# Table of effective electron mass and formation energy for crystals of four elements

For 8 crystals of four elements, the effective electron mass and formation energy were calculated with PBEsol using VASP 6.6.1, and the results are collected below.

| crystal | structure | electron mass (mₑ) | formation energy (eV/atom) |
|---|---|---|---|
| MgZn4Hg3S8 | Pm | 0.108 | -0.62 |
| ZnCd3SeS3 | Imm2 | 0.108 | -0.63 |
| MgPb2Se2S | Cmc2_1 | 0.179 | -0.75 |
| CsRb3Na2O6 | Pmm2 | 1.558 | -1.03 |
| Cs3RbI3Cl | R-3m | 0.347 | -1.72 |
| LiLu4AlS8 | F-43m | 0.390 | -1.83 |
| MgCr2NiO8 | C2/m | 2.356 | -1.84 |
| Cs2BaV4O12 | P4/mmm | 2.259 | -2.56 |

Across the table, a higher formation energy generally occurs with a smaller effective electron mass. The trend does not hold for CsRb3Na2O6 and Cs3RbI3Cl, among others: CsRb3Na2O6 has the higher formation energy of the two (-1.03 eV/atom against -1.72 eV/atom) but a larger effective electron mass (1.558 mₑ against 0.347 mₑ). MgZn4Hg3S8 has the highest formation energy (-0.62 eV/atom) and Cs2BaV4O12 the lowest formation energy (-2.56 eV/atom).